## Films with (11-20) faces: band gap, ionisation energy and electron affinity

For this report I calculated the band gap, ionisation energy and electron affinity of 8 films with (11-20) faces, using revPBE+D3(BJ) in VASP, and the results are gathered in the table below. The geometries come from an earlier relaxation with PBEsol.

```
crystal,crystal structure,film,band gap (eV),ionisation energy (eV),electron affinity (eV)
AlAuTe2(11-20),R3m,4.5 Å,2.02,5.37,3.349
Li2AlAuAs2(11-20),R3m,8.5 Å,0.60,3.95,3.344
Ca2BrCl3(11-20),P-6m2,4.7 Å,4.79,6.66,1.866
Al4SbAsP2(11-20),R3m,8.0 Å,0.91,5.09,4.189
GaInP2(11-20),P3m1,8.0 Å,1.74,5.34,3.599
CaLiGaAs2(11-20),P3m1,8.3 Å,0.72,4.02,3.302
KHgSb(11-20),P6_3/mmc,4.8 Å,1.01,3.40,2.389
GaInN2(11-20),P3m1,10.1 Å,0.81,5.21,4.404
```

- Ca2BrCl3(11-20) comes out with the highest ionisation energy in the table, 6.66 eV, whilst KHgSb(11-20) has the lowest ionisation energy, 3.40 eV.
- The data suggest that the ionisation energy tends to increase with the band gap, even if not every crystal follows this.
- KHgSb(11-20) goes against this. Its band gap is larger than that of CaLiGaAs2(11-20) (1.01 eV against 0.72 eV), yet its ionisation energy is lower (3.40 eV against 4.02 eV).